The table lists the density, volume per atom and formation energy of 13 crystals of space group C2/m, calculated with PBE+D3(BJ) in GPAW. The formula alone fixes the mean atomic mass, so it is not a result of the calculations.

| crystal | density (g/cm³) | mean atomic mass (u) | volume per atom (Å³) | formation energy (eV/atom) |
|---|---|---|---|---|
| Bi4AsTe4Cl | 7.729 | 145.7 | 31.3 | -0.252 |
| PtSn3Te8 | 7.690 | 131.0 | 28.3 | -0.213 |
| Bi2Sb2Te3Se3 | 7.165 | 128.1 | 29.7 | -0.248 |
| Sb4Te5Se | 6.577 | 120.4 | 30.4 | -0.151 |
| Sb2Te2Se | 6.656 | 115.5 | 28.8 | -0.117 |
| TaWSe2S2 | 8.464 | 97.8 | 19.2 | -0.732 |
| ScAuBr4 | 5.305 | 93.6 | 29.3 | -1.256 |
| TiPtSe4 | 7.457 | 93.1 | 20.7 | -0.650 |
| Sn2Se3S | 5.666 | 84.4 | 24.7 | -0.416 |
| HfPtS4 | 6.895 | 83.6 | 20.1 | -0.982 |
| TiPtSe2S2 | 6.617 | 77.5 | 19.4 | -0.763 |
| VSnS4 | 4.223 | 49.6 | 19.5 | -0.655 |
| CaMg2Cl6 | 2.341 | 33.5 | 23.8 | -2.180 |

- Mean atomic mass and formation energy tend to rise together, with a higher mean atomic mass mostly paired with a higher formation energy.
- One exception is Bi4AsTe4Cl. Its mean atomic mass is higher than that of Sb2Te2Se, 145.7 u against 115.5 u, but its formation energy is lower, -0.252 eV/atom against -0.117 eV/atom.
- The tendency also fails for ScAuBr4 and VSnS4: with 93.6 u against 49.6 u, ScAuBr4 has a higher mean atomic mass, while its formation energy of -1.256 eV/atom is lower than VSnS4's -0.655 eV/atom.
- The formation energy is highest for Sb2Te2Se and lowest for CaMg2Cl6, at -0.117 eV/atom and -2.180 eV/atom.
- The 5 crystals that contain tellurium have a mean formation energy of -0.196 eV/atom, the others one of -0.954 eV/atom.